The table lists the elastic constant C11, lattice parameter a, band gap and density of 8 crystals with the cubic perovskite structure that contain oxygen, as calculated with r2SCAN in the unnamed code.

| crystal | C11 (GPa) | a (Å) | band gap (eV) | density (g/cm³) |
|---|---|---|---|---|
| LiTaO3 | 485 | 3.9299 | 2.858 | 6.454 |
| NaTaO3 | 483 | 3.9444 | 2.807 | 6.817 |
| KTaO3 | 462 | 3.9902 | 2.626 | 7.006 |
| TaAgO3 | 464 | 3.9577 | 2.381 | 9.022 |
| BaSiO3 | 290 | 3.7905 | 2.256 | 6.507 |
| BaTiO3 | 315 | 3.9941 | 2.173 | 6.077 |
| CaGeO3 | 362 | 3.7328 | 1.706 | 5.131 |
| BaGeO3 | 276 | 3.9169 | 0.000 | 7.128 |

The elastic constant C11 ranges from 276 GPa for BaGeO3 to 485 GPa for LiTaO3. A tendency is seen for the band gap to rise with the elastic constant C11: a higher elastic constant C11 mostly goes with a larger band gap. Against the trend, a higher elastic constant C11 is found for CaGeO3 than for BaSiO3 (362 GPa and 290 GPa), whereas the band gap of CaGeO3 is smaller: 1.706 eV, compared with 2.256 eV. The mean elastic constant C11 is 474 GPa for the 4 crystals that contain tantalum and 311 GPa for all others.